Exercise: band gap and lattice parameter a for crystals of space group Cmmm that contain fluorine

Below are 16 crystals of space group Cmmm that contain fluorine. For each one the band gap and lattice parameter a were calculated with PBEsol, using the unnamed code.

| crystal | band gap (eV) | a (Å) |
|---|---|---|
| VNF | 0.00 | 6.267 |
| NbNF | 0.00 | 6.714 |
| TaNF | 0.00 | 6.748 |
| CuBiF4 | 0.00 | 6.664 |
| MnCoF4 | 0.00 | 6.711 |
| VPF | 0.00 | 6.913 |
| MgFeF4 | 0.00 | 6.674 |
| AuBiF4 | 0.37 | 7.341 |
| InBiF4 | 1.30 | 8.215 |
| AgBiF4 | 1.51 | 7.461 |
| KBiF4 | 3.18 | 7.952 |
| Sc2BiF9 | 4.54 | 5.901 |
| Sc2InF9 | 5.68 | 5.741 |
| LaSc2F9 | 6.10 | 5.957 |
| YSc2F9 | 6.34 | 5.828 |
| RbKAl2F8 | 7.04 | 7.199 |

In this table, knowing the band gap does not tell us much about the lattice parameter a. 4 crystals in the table contain scandium. Their mean lattice parameter a is 5.857 Å. The other crystals have a mean lattice parameter a of 7.072 Å.